**Point defects in crystals that contain antimony: defect formation energy and gap between filled and empty levels**

Using CP2K 2026.2 at the rev-vdW-DF2 level, we obtain the defect formation energy and gap between filled and empty levels for 6 point defects in crystals that contain antimony. The table below summarizes them.

| crystal | crystal structure | defect | defect formation energy (eV) | gap between filled and empty levels (eV) |
|---|---|---|---|---|
| SnSb2Te4 | R-3m | Sn vacancy, cell of 27 atoms | 0.94 | 0.000 |
| K2Sb4S7 | C2/c | S vacancy (site 1 of 4), cell of 25 atoms | 1.57 | 0.826 |
| Ge2BiSb3Te8 | Pm | Te vacancy (site 6 of 8), cell of 27 atoms | 1.39 | 0.203 |
| ScGe2SbTe5 | P3m1 | Sb-on-Sc antisite, cell of 36 atoms | 2.84 | 0.461 |
| GeSb2Se4 | R3m | Se-on-Sb antisite (site 1 of 2), cell of 28 atoms | 1.36 | 0.000 |
| Ge2Sb2Se5 | – | Sb-on-Ge antisite, sheet, cell of 36 atoms | 0.75 | 0.000 |

The defect formation energy and the gap between filled and empty levels largely move together: where the defect formation energy is higher, the gap between filled and empty levels is usually larger too. One exception concerns the Sb-on-Sc antisite in ScGe2SbTe5 and the S vacancy in K2Sb4S7: the Sb-on-Sc antisite in ScGe2SbTe5 has the higher defect formation energy, 2.84 eV compared with 1.57 eV, but its gap between filled and empty levels, 0.461 eV, is smaller than the 0.826 eV of the S vacancy in K2Sb4S7.